In this section we turn to 10 crystals that contain carbon, whose volume per atom and density were calculated with PBE using VASP and are set out in the table below. The column of mean atomic masses is derived from the formulae and does not depend on the calculations.

```
crystal            volume per atom (Å³)  density (g/cm³)  mean atomic mass (u)
Li5C (P-6m2)                       15.5              0.8                   7.8
K3C (Cu3Au type)                   33.5              1.6                  32.3
Al2Si2C (P4/mmm)                   16.2              2.5                  24.4
Si3C (Pmmn)                        15.0              2.7                  24.1
Al3C (P6_322)                      13.5              2.9                  23.2
Ge4BC3 (Pm-3m)                     10.9              6.4                  42.2
TiNi3C (P4mm)                      11.0              7.1                  47.2
NbC2 (P6/mmm)                       9.1              7.2                  39.0
WC (Fmmm)                          16.1             10.1                  97.9
PtC (zinc blende)                  13.1             13.1                 103.5
```

- Of the crystals listed, PtC has the highest density, 13.1 g/cm³, and Li5C the lowest, at 0.8 g/cm³.
- The density broadly follows the mean atomic mass, so that crystals whose mean atomic mass is higher tend to have a density that is higher too.
- Compare K3C and Al3C. Although the mean atomic mass of K3C is higher (32.3 u against 23.2 u), its density (1.6 g/cm³) is lower than the 2.9 g/cm³ of Al3C.
- Although the atoms of K3C are heavier, K3C is the less dense of the two, because those atoms take up more room: the volume per atom is 33.5 Å³ for K3C against 13.5 Å³ for Al3C. Since density is the mean atomic mass divided by the volume per atom, this larger volume accounts for the result entirely.